The table below lists electron affinity, ionisation energy, mean nearest-neighbour distance and band gap for 8 films with (100) faces, all calculated with HSE06 in VASP 6.6.1.

```
crystal          crystal structure    film  electron affinity (eV)  ionisation energy (eV)  mean nearest-neighbour distance (Å)  band gap (eV)
InAlN2(100)                 Pna2_1   8.6 Å                     3.8                     5.9                               1.8869          2.148
Ta2ZnO6(100)              P4_2/mnm   9.5 Å                     3.9                     8.8                               1.9043          4.977
TaNO(100)                   P2_1/c  14.7 Å                     4.9                     7.6                               1.9911          2.731
Al2AsP(100)                 Pmn2_1   9.8 Å                     3.7                     6.1                               2.3599          2.444
Ga2In3P5(100)                I-4m2   4.0 Å                     3.5                     5.8                               2.3894          2.234
SrZnAsF(100)                P4/nmm   6.1 Å                     2.6                     3.9                               2.4248          1.239
K2S3(100)                   Cmc2_1  10.8 Å                     2.7                     5.3                               2.4970          2.564
CdAg2SiTe4(100)              I-42m   9.4 Å                     4.6                     5.6                               2.5939          1.084
```

Of the crystals listed, TaNO(100) has the largest electron affinity, 4.9 eV, and SrZnAsF(100) the smallest, 2.6 eV. A higher ionisation energy goes, on the whole, with a larger electron affinity. Against the trend, Al2AsP(100) combines a higher ionisation energy than CdAg2SiTe4(100) (6.1 eV versus 5.6 eV) with a smaller electron affinity (3.7 eV versus 4.6 eV).